**Films with (101) faces: work function, surface energy and density of states near the Fermi level**

Below are the work function, surface energy and density of states near the Fermi level of 9 films with (101) faces. All values were calculated with r2SCAN in VASP 6.6.1.

| crystal | crystal structure | film | work function (eV) | surface energy (J/m²) | DOS within 0.2 eV of the Fermi level (states/eV per atom) |
|---|---|---|---|---|---|
| IrO2(101) | rutile | 7.7 Å | 5.306 | 1.982 | 0.52 |
| NiRuSi4(101) | P4/mmm | 6.4 Å | 5.137 | 1.204 | 0.38 |
| TiAu4(101) | I4/m | 13.5 Å | 5.063 | 1.525 | 0.50 |
| Ni2B(101) | I4/mcm | 6.4 Å | 4.891 | 2.498 | 0.62 |
| TiAl(101) | P4/mmm | 9.2 Å | 4.368 | 1.867 | 1.11 |
| RhPb2(101) | I4/mcm | 8.8 Å | 4.045 | 0.581 | 0.54 |
| Nb4Sn3(101) | I4/mmm | 10.6 Å | 3.670 | 1.804 | 0.70 |
| Ti2Pd(101) | I4/mmm | 5.9 Å | 3.491 | 2.192 | 1.20 |
| Th2Ga(101) | I4/mcm | 9.1 Å | 3.130 | 1.264 | 1.06 |

The work function and the density of states near the Fermi level tend to move in opposite directions: a larger work function usually goes with a lower density of states near the Fermi level. TiAl(101) goes against this tendency: its work function is larger than that of Nb4Sn3(101) (4.368 eV against 3.670 eV), yet its density of states near the Fermi level is higher (1.11 states/eV per atom against 0.70 states/eV per atom). IrO2(101) has the largest work function in the table, 5.306 eV, and Th2Ga(101) has the smallest, 3.130 eV.